## Band gaps of crystals that contain potassium, calculated

Calculated values of band gaps follow for 6 crystals that contain potassium. Method: r2SCAN+D3(BJ). Program: GPAW 26.7.0. Geometry relaxation was done with a different method, LDA, before these calculations. Mean atomic mass comes from the chemical formula, not from the calculations.

```
crystal      structure  band gap (eV)  mean atomic mass (u)
K2Te      antifluorite          2.848                  68.6
K2SeBr6          Fm-3m          1.649                  70.7
KGe3P3          Pmc2_1          1.242                  50.0
RbKSn2O3          R-3m          1.174                  58.6
K2Sn2O3           R-3m          1.120                  51.9
KZn2Al2         I4/mmm          0.000                  44.8
```

K2Te has the largest band gap in the table, at 2.848 eV. KZn2Al2 has the smallest, at 0.000 eV. In most cases, a higher mean atomic mass goes with a larger band gap. K2SeBr6 and K2Te do not fit. With 70.7 u against 68.6 u, K2SeBr6 has the higher mean atomic mass. Its band gap, 1.649 eV, is nonetheless smaller than that of K2Te, 2.848 eV.